**Crystals that contain magnesium: Debye temperature, elastic constant C13 and elastic constant C11**

Below are 10 crystals that contain magnesium. Their Debye temperature, elastic constant C13 and elastic constant C11 come from calculations with PBEsol in the unnamed code.

```
crystal	structure	elastic Debye temperature (K)	C13 (GPa)	C11 (GPa)
MgGeN2	R-3m	820	54	454.1
MgNbPt2	P4/mmm	355	130	340.9
Mg4Si3SnN8	P3m1	652	76	261.8
MgZnSe2	R3m	249	36	87.0
MgAl	R-3m	412	38	85.2
MgTe	NiAs type	246	29	81.6
MgCdSeS	P3m1	226	38	76.5
MgIn	R-3m	230	35	63.9
Mg2Cd3Te5	I-4m2	166	34	60.6
MgSn2Br6	P-31m	166	28	43.5
```

In most cases, a higher elastic constant C11 goes with a higher Debye temperature. There may be exceptions. An exception is MgNbPt2. Its elastic constant C11 is higher than that of Mg4Si3SnN8, at 340.9 GPa against 261.8 GPa. Its Debye temperature is lower, though, at 355 K against 652 K.